**Poisson's ratio, lattice parameter a, Young's modulus and transverse speed of sound for a set of crystals of space group R3 that contain oxygen**

The table below lists the calculated Poisson's ratio, lattice parameter a, Young's modulus and transverse speed of sound of 10 crystals of space group R3 that contain oxygen. All values were obtained with rigid-ion Morse in LAMMPS.

\begin{tabular}{lrrrr}
\hline
crystal & Poisson's ratio & a (Å) & Young's modulus (GPa) & transverse speed of sound (km/s) \\
\hline
Sc3AlO6 & 0.297 & 5.178 & 268 & 5.129 \\
AlFe3O6 & 0.287 & 4.894 & 309 & 4.780 \\
ZrMn2GeO6 & 0.286 & 5.302 & 249 & 4.197 \\
MgTi2CoO6 & 0.297 & 5.097 & 196 & 4.182 \\
Mg2ZrGeO6 & 0.297 & 5.194 & 199 & 4.036 \\
Mg2TiSnO6 & 0.296 & 5.194 & 191 & 3.963 \\
ZrTiNi2O6 & 0.304 & 5.225 & 193 & 3.734 \\
CaMgSn2O6 & 0.294 & 5.402 & 170 & 3.512 \\
BaTiFe2O6 & 0.311 & 5.346 & 174 & 3.475 \\
MnZnSn2O6 & 0.307 & 5.312 & 161 & 3.087 \\
\hline
\end{tabular}

Among these crystals, Sc3AlO6 has the highest transverse speed of sound (5.129 km/s), while MnZnSn2O6 has the lowest (3.087 km/s). When the crystals are compared pairwise, the one with the higher transverse speed of sound mostly has the higher Young's modulus too. An exception is found in Sc3AlO6 and AlFe3O6. The transverse speed of sound is 5.129 km/s for Sc3AlO6 and 4.780 km/s for AlFe3O6, so Sc3AlO6 has the higher transverse speed of sound, while its Young's modulus, 268 GPa, is lower than that of AlFe3O6, 309 GPa.